### Table of distance to the site's neighbours and change in volume per atom for point defects in crystals that contain aluminium

The table lists the calculated distance to the site's neighbours and change in volume per atom of 13 point defects in crystals that contain aluminium, obtained with PBEsol in VASP.

```
crystal,crystal structure,defect,mean distance to neighbours (Å),change in volume (%)
ScZnAlO4,R3m,"Hg-doped, cell of 28 atoms",2.15,4.496
Al2GaInO6,P-3m1,"Sn-doped, cell of 40 atoms",2.03,3.695
Al2GaInN4,Pm,25% Ge,1.93,2.535
AlInAsP,Pmm2,"Sn-doped, cell of 32 atoms",2.64,2.097
AlGa7N8,Cm,12.5% C,1.98,1.262
Sc2Al3GaN6,Amm2,8.33% C,2.13,1.102
TiAl4Cu,Cmmm,"Li-doped, cell of 24 atoms",2.64,1.035
Sc3Al2N5,R-3m,"Zn-doped, cell of 40 atoms",2.18,0.825
InAlSb2,R3m,"14.3% Cd, −1% biaxial strain in the (0001) plane",2.77,0.489
Al5CuWMo,P4/mmm,"Ti-doped, cell of 32 atoms",2.70,0.431
Sc4AlN5,R-3m,8.33% Zr,2.21,0.331
Cr2AlB2,Cmmm,"Zn-doped, cell of 25 atoms",2.26,0.145
Ti2Al5Ag,P2,12.5% W,2.80,-0.548
```

Among these crystals, Hg-doped ScZnAlO4 has the largest change in volume per atom, at 4.496 %, and Ti2Al5Ag with 12.5% W the smallest change in volume per atom, at -0.548 %. The crystals with a larger distance to the site's neighbours mostly have a smaller change in volume per atom. Sn-doped AlInAsP runs against this tendency: its distance to the site's neighbours is larger than that of Zn-doped Sc3Al2N5 (2.64 Å vs. 2.18 Å), but its change in volume per atom is larger (2.097 % vs. 0.825 %). The distance to the site's neighbours of Hg-doped ScZnAlO4 (2.15 Å) is close to that of Sc2Al3GaN6 with 8.33% C (2.13 Å), whereas their change in volume per atom differs clearly, at 4.496 % and 1.102 %.